# Calculated values: work function and density of states near the Fermi level of films with (100) faces that contain ruthenium

For 6 films with (100) faces that contain ruthenium, the work function and density of states near the Fermi level given below were calculated with r2SCAN using VASP. Before these calculations, the structures had been relaxed using PBEsol.

| crystal | crystal structure | film | work function (eV) | DOS within 0.2 eV of the Fermi level (states/eV per atom) |
|---|---|---|---|---|
| YRu2Si2(100) | I4/mmm | 8.3 Å | 4.5 | 0.7 |
| RhRu(100) | C2 | 9.1 Å | 4.7 | 1.2 |
| TaNbRu2(100) | P2/m | 9.0 Å | 4.4 | 0.5 |
| CoNiCuRu(100) | I-4m2 | 5.3 Å | 4.9 | 1.6 |
| RuAsN(100) | Pmn2_1 | 8.5 Å | 4.4 | 0.4 |
| PtRu3(100) | Imm2 | 8.1 Å | 4.7 | 1.4 |

Crystals with a larger work function generally have a higher density of states near the Fermi level as well. The density of states near the Fermi level is highest for CoNiCuRu(100), with 1.6 states/eV per atom, and lowest for RuAsN(100), with 0.4 states/eV per atom.